For 11 point defects in crystals that contain oxygen, the maximum atomic spin moment and maximum gap near the Fermi level given here were obtained from PBE calculations carried out with SIESTA. Before these calculations, all structures were relaxed with PBEsol.

```
crystal    crystal structure                                             defect  max. spin moment of an atom (μB)  max. gap near the Fermi level (eV)
K3NaCr2O8              P-3m1                                           12.5% Br                               0.9                               2.488
Na3SbO3                I-43m                       Na vacancy, cell of 27 atoms                               0.1                               2.663
ScGa2InO6              P-3m1                       Ga vacancy, cell of 29 atoms                               0.5                               2.084
Li4TaAlO6               Amm2  Al-on-Li antisite (5-fold site), cell of 36 atoms                               0.6                               3.233
Zr3HfO8                P-4m2                                            12.5% N                               0.7                               1.169
Ba2CaWO6                I4/m                   F interstitial, cell of 31 atoms                               0.5                               1.265
HfGeO4                I4_1/a                          N-doped, cell of 24 atoms                               0.8                               2.717
Al2O3                   R-3c                                            16.7% P                               0.6                               1.171
LuScSi2O7                 C2                         Al-doped, cell of 44 atoms                               0.4                               4.586
LiNbO3                   R3c                       Nb vacancy, cell of 39 atoms                               1.0                               1.912
NaNO2                   Imm2                          S-doped, cell of 32 atoms                               0.5                               1.328
```

The maximum atomic spin moment ranges from 0.1 μB for the Na vacancy in Na3SbO3 up to 1.0 μB for the Nb vacancy in LiNbO3. The values give no clear sign that the maximum gap near the Fermi level depends on the maximum atomic spin moment here.